### Table of elastic constant C12 and lattice parameter c for crystals of space group R3c

This table contains elastic constant C12 and lattice parameter c of 12 crystals of space group R3c, computed at the SevenNet-0+D3(BJ) level with SevenNet 0.13.0.

\begin{tabular}{lrr}
\hline
crystal & C12 (GPa) & c (Å) \\
\hline
NaNbS3 & 47.29 & 17.283 \\
NaSbS3 & 49.39 & 16.672 \\
NaTaS3 & 50.48 & 16.998 \\
LiNbO3 & 65.94 & 13.999 \\
NaVS3 & 68.19 & 16.420 \\
NaNbO3 & 78.11 & 13.893 \\
MgTiO3 & 126.80 & 13.789 \\
CdTiO3 & 133.58 & 13.730 \\
ZrCdO3 & 144.97 & 14.625 \\
HfCdO3 & 148.39 & 14.390 \\
AlInO3 & 149.27 & 13.372 \\
ScAlO3 & 169.34 & 13.224 \\
\hline
\end{tabular}

Crystals with a higher elastic constant C12 mostly have a smaller lattice parameter c. An exception is seen for ZrCdO3 and NaNbO3: ZrCdO3 has the higher elastic constant C12 of the two (144.97 GPa against 78.11 GPa), yet its lattice parameter c is larger (14.625 Å against 13.893 Å).

No monotonic trend in lattice parameter c is found down the group in the series NaVS3 16.420 Å, NaNbS3 17.283 Å, NaTaS3 16.998 Å, in which only one element is varied. At the top of the range in lattice parameter c stands NaNbS3 with 17.283 Å. At the bottom stands ScAlO3 with 13.224 Å.